## Computed values for crystals that contain hafnium: band gaps

The table below gives the band gaps of 15 crystals that contain hafnium, calculated with PBE in CP2K. Before these calculations, the crystal structures were relaxed with PBEsol. Mean atomic masses are taken from the formulae and do not come from the calculations.

\begin{tabular}{lrr}
\hline
crystal & mean atomic mass (u) & band gap (eV) \\
\hline
HfVSiC (R3m) & 67.4 & 0.00 \\
Hf2N (rutile) & 123.7 & 0.00 \\
ZrHfMo2N4 (Cm) & 64.7 & 0.00 \\
HfNb2V2N5 (I4mm) & 53.6 & 0.00 \\
HfTi2TaSi4 (Pmmm) & 70.9 & 0.00 \\
Zr2HfSnTe2O6 (Fmm2) & 69.2 & 0.00 \\
HfTa2O6 (P-3m1) & 70.7 & 0.00 \\
ZrHfTi2S8 (Pm) & 51.8 & 0.50 \\
HfTi3O8 (C2/m) & 37.5 & 1.93 \\
HfTi3O8 (Amm2) & 37.5 & 2.87 \\
HfMo2O8 (C2/c) & 45.3 & 2.89 \\
HfSiO4 (Pmn2\_1) & 45.1 & 3.03 \\
HfCdSi2O7 (C2) & 41.7 & 3.80 \\
HfTi2O6 (C2) & 41.1 & 3.81 \\
ZrHf2O6 (C222) & 60.5 & 4.57 \\
\hline
\end{tabular}

Where the mean atomic mass is higher, the band gap is generally smaller. The tendency does not hold for ZrHf2O6 and HfTi3O8 (C2/m). Here the crystal with the higher mean atomic mass, ZrHf2O6 (60.5 u against 37.5 u), has the larger band gap (4.57 eV against 1.93 eV). The 9 crystals that contain oxygen have a mean band gap of 2.54 eV, against 0.08 eV for the rest.